**Crystals of four elements: Young's modulus and elastic constant C33**

The table below lists the Young's modulus and elastic constant C33 of 14 crystals of four elements. I calculated all values with SevenNet-l3i5 in SevenNet 0.13.0.

| crystal | structure | Young's modulus (GPa) | C33 (GPa) |
|---|---|---|---|
| LaZnSbO | P4/nmm | 45.89 | 62.25 |
| GaHgSbSe | R3m | 39.90 | 67.33 |
| ZrCdCu2Se4 | I-42m | 31.08 | 68.02 |
| Al2BSb2As | P3m1 | 43.93 | 119.21 |
| CaZnCdO3 | P3m1 | 61.20 | 133.63 |
| In2GeSnO6 | R3 | 116.91 | 145.65 |
| Y3Al4GaO12 | R3 | 220.96 | 216.32 |
| Zr3GaMo3Sn | R3 | 143.90 | 223.39 |
| Lu2ScAlO6 | R3 | 197.68 | 236.29 |
| Sc2GaInO6 | R3 | 180.47 | 236.82 |
| ZrTiNb2N4 | P4mm | 256.47 | 269.07 |
| Ti3V3Si2C4 | P3m1 | 238.81 | 325.41 |
| ZnCu2SiO4 | P-3m1 | 97.23 | 367.42 |
| ZrSi2SnO8 | I-4m2 | 224.12 | 409.16 |

As a rule, where the elastic constant C33 is higher, the Young's modulus is higher too. There are exceptions, such as ZnCu2SiO4 and Y3Al4GaO12: ZnCu2SiO4 has the higher elastic constant C33 (367.42 GPa against 216.32 GPa), yet its Young's modulus is lower (97.23 GPa against 220.96 GPa).

The highest Young's modulus in the table belongs to ZrTiNb2N4 (256.47 GPa), the lowest to ZrCdCu2Se4 (31.08 GPa). A mean Young's modulus of 43.24 GPa holds for the 3 crystals that contain antimony, and one of 160.80 GPa for all others.